Table of density, band gap and mean nearest-neighbour distance for crystals that contain aluminium

In the table, 9 crystals that contain aluminium are given with their density, band gap and mean nearest-neighbour distance, which were obtained from r2SCAN calculations in VASP.

| crystal | structure | density (g/cm³) | band gap (eV) | mean nearest-neighbour distance (Å) |
|---|---|---|---|---|
| YAl4InN6 | Cm | 4.513 | 2.823 | 1.939 |
| Al3BP2N2 | P-4m2 | 2.936 | 0.703 | 1.956 |
| TiAlPt2 | P4/mmm | 13.054 | 0.000 | 2.664 |
| Al3GaOs2 | C2 | 10.601 | 0.571 | 2.577 |
| CaHfAl2O6 | R32 | 6.274 | 4.534 | 1.929 |
| ScAlN2 | R3m | 3.331 | 3.415 | 1.948 |
| Sc3AlIn2N6 | Pmm2 | 5.761 | 1.467 | 2.213 |
| InAlN2 | P4/mmm | 6.561 | 1.876 | 2.206 |
| TaNb2Al2W3 | C2 | 12.359 | 0.000 | 2.604 |

A tendency can be seen for the mean nearest-neighbour distance to be smaller in crystals whose band gap is larger. ScAlN2 and YAl4InN6 go against this. Although the band gap of ScAlN2 (3.415 eV) is larger than that of YAl4InN6 (2.823 eV), a larger mean nearest-neighbour distance is obtained for ScAlN2: 1.948 Å against 1.939 Å.

It should be kept in mind that some of these crystals exist only on paper. Calculations of this kind do not establish whether they can be made.